The table lists the formation energy and mean nearest-neighbour distance of 9 crystals of four elements, calculated with LDA in VASP.

| crystal | structure | formation energy (eV/atom) | mean nearest-neighbour distance (Å) |
|---|---|---|---|
| VIrRu2O8 | Cmm2 | -1.7154 | 1.90 |
| ScAlMgO4 | Imma | -3.4986 | 1.95 |
| AlAuC2O6 | R-3 | -1.7190 | 1.46 |
| TaNbCN | Pmm2 | -0.8883 | 2.22 |
| Sr2ZrTiO6 | I4/m | -3.6475 | 2.08 |
| Ge2Sn2SeS | P4mm | -0.0798 | 2.71 |
| NbWSi2Ge2 | Amm2 | -0.3273 | 2.65 |
| ZnAl2Se2S2 | Cmm2 | -0.9464 | 2.31 |
| Sr2AgSbO6 | I4/m | -2.1182 | 2.10 |

Ge2Sn2SeS has the largest mean nearest-neighbour distance in the table, at 2.71 Å, and AlAuC2O6 the smallest, at 1.46 Å. A higher formation energy usually goes with a larger mean nearest-neighbour distance in this set. Compare AlAuC2O6 and Sr2ZrTiO6. The formation energy of AlAuC2O6 is higher, -1.7190 eV/atom against -3.6475 eV/atom, yet its mean nearest-neighbour distance of 1.46 Å is smaller than the 2.08 Å of Sr2ZrTiO6. These calculations do not establish that every crystal here can be made. Some exist only on paper.